Using PBE+D3 as implemented in CP2K, we computed the minimum direct gap, electron affinity and ionisation energy of 9 films that contain oxygen, and the table shows them side by side. Before these calculations, the crystal structures were relaxed with PBE.

```
crystal          crystal structure    film  minimum direct gap (eV)  electron affinity (eV)  ionisation energy (eV)
ZnAlInO4(11-20)                R3m   4.9 Å                    1.284                     4.5                   5.761
AlInO3(11-20)                  R3c   7.8 Å                    1.692                     5.0                   6.674
RbLaO2(11-20)                 R-3m   3.8 Å                    2.166                     1.1                   3.316
Ga2O3(10-11)                  R-3c   6.3 Å                    2.374                     5.2                   7.588
SiGeO4(001)                 P2_1/c   9.4 Å                    2.488                     4.6                   7.136
LaLuO3(11-20)                 P3m1   3.8 Å                    3.000                     1.5                   4.435
Al2O3(11-20)                  R-3c   7.2 Å                    3.137                     3.9                   7.019
Li2O(111)             antifluorite  16.0 Å                    3.336                     0.8                   4.115
KClO4(001)                    Pnma   7.4 Å                    5.462                     1.9                   7.402
```

Where the ionisation energy is higher, the electron affinity is usually larger too. The rule does not hold for every pair. KClO4(001) has a higher ionisation energy than AlInO3(11-20) (7.402 eV against 6.674 eV), yet a smaller electron affinity (1.9 eV against 5.0 eV).